**Films with (010) faces that contain germanium: calculated density of states near the Fermi level and work function**

The values in the table below are the density of states near the Fermi level and work function of 6 films with (010) faces that contain germanium, calculated with WC using Quantum ESPRESSO. The crystal structures themselves had been relaxed beforehand with PBEsol.

| crystal | crystal structure | film | DOS within 0.2 eV of the Fermi level (states/eV per atom) | work function (eV) |
|---|---|---|---|---|
| PdPtGe2(010) | – | 7 Å, Pd at the surface | 0.402 | 4.6 |
| PtGe(010) | – | 7 Å, Pt at the surface | 0.426 | 4.8 |
| MgScGe2(010) | Amm2 | 8.1 Å | 0.564 | 4.1 |
| Ti2PdSi2Ge(010) | – | 9 Å, Pd at the surface | 0.695 | 4.3 |
| Ba2SiGe(010) | Amm2 | 10.0 Å | 0.751 | 2.7 |
| TiSiGe(010) | – | 9 Å, Ge at the surface | 0.857 | 3.8 |

The density of states near the Fermi level tends to move opposite to the work function, in the sense that crystals whose work function is larger mostly have a lower density of states near the Fermi level. An example that does not follow the pattern is PtGe(010), whose work function of 4.8 eV exceeds the 4.6 eV of PdPtGe2(010), while the density of states near the Fermi level of PtGe(010) (0.426 states/eV per atom) is higher than that of PdPtGe2(010) (0.402 states/eV per atom). The mean density of states near the Fermi level is 0.768 states/eV per atom for the 3 crystals that contain silicon and 0.464 states/eV per atom for all the others.